### Crystals of three elements: computed minimum direct gaps

For 11 crystals of three elements, the minimum direct gaps were calculated with PBEsol using VASP 6.6.1, and the results are collected in the following table. The mean atomic mass follows from the chemical formula alone and is not a result of the calculations.

```
crystal,mean atomic mass (u),minimum direct gap (eV)
Li2GeF6 (P321),22.28,6.312
Mg4ClF7 (Pm),22.14,4.324
YH3O3 (P6_3),19.99,3.998
NaIF2 (R-3m),46.97,2.723
Rb2PtH4 (I4/mmm),52.86,2.613
SrTiO3 (P3m1),36.70,2.091
Al7SbAs6 (I-4m2),54.30,1.050
MgCd3Te4 (R3m),108.99,0.931
Zn3CdSe4 (Pm),78.05,0.917
YTeF (R-3m),78.50,0.772
Ta2Pt3Se8 (Pbam),121.45,0.515
```

A tendency can be seen for the mean atomic mass to be lower in crystals whose minimum direct gap is larger. Li2GeF6 and YH3O3 run against this tendency: the minimum direct gap of Li2GeF6 is larger (6.312 eV against 3.998 eV), yet its mean atomic mass is higher (22.28 u against 19.99 u).